Calculated ionisation energy and electron affinity for films with (11-20) faces

The ionisation energy and electron affinity in this table come from PBEsol calculations in SIESTA and cover 7 films with (11-20) faces.

```
crystal           crystal structure                    film  ionisation energy (eV)  electron affinity (eV)
ZnSiAsP(11-20)                    –  8 Å, As at the surface                    4.95                     4.7
Al4SbAs2P(11-20)                R3m                  10.2 Å                    4.88                     4.5
Ge7C(11-20)                    P3m1                   9.5 Å                    4.50                     4.4
CaIn2P2(11-20)             P6_3/mmc                   8.0 Å                    3.76                     3.4
GeSn(11-20)                    P3m1         4.3 Å, H-capped                    4.85                     3.2
CaZn2Sb2(11-20)               P-3m1                   8.8 Å                    3.90                     3.0
BaZrS3(11-20)                  P3m1                   8.9 Å                    4.07                     2.4
```

I see a general tendency for a higher ionisation energy to go with a larger electron affinity. One case against the trend: for BaZrS3(11-20) the ionisation energy is 4.07 eV and the electron affinity is 2.4 eV, for CaIn2P2(11-20) the ionisation energy is 3.76 eV and the electron affinity is 3.4 eV. The higher ionisation energy here comes with the smaller electron affinity. For Al4SbAs2P(11-20) the ionisation energy is 4.88 eV and for GeSn(11-20) it is 4.85 eV, nearly the same, while the electron affinity is 4.5 eV for Al4SbAs2P(11-20) and 3.2 eV for GeSn(11-20). Ionisation energy ranges from 3.76 eV for CaIn2P2(11-20) up to 4.95 eV for ZnSiAsP(11-20).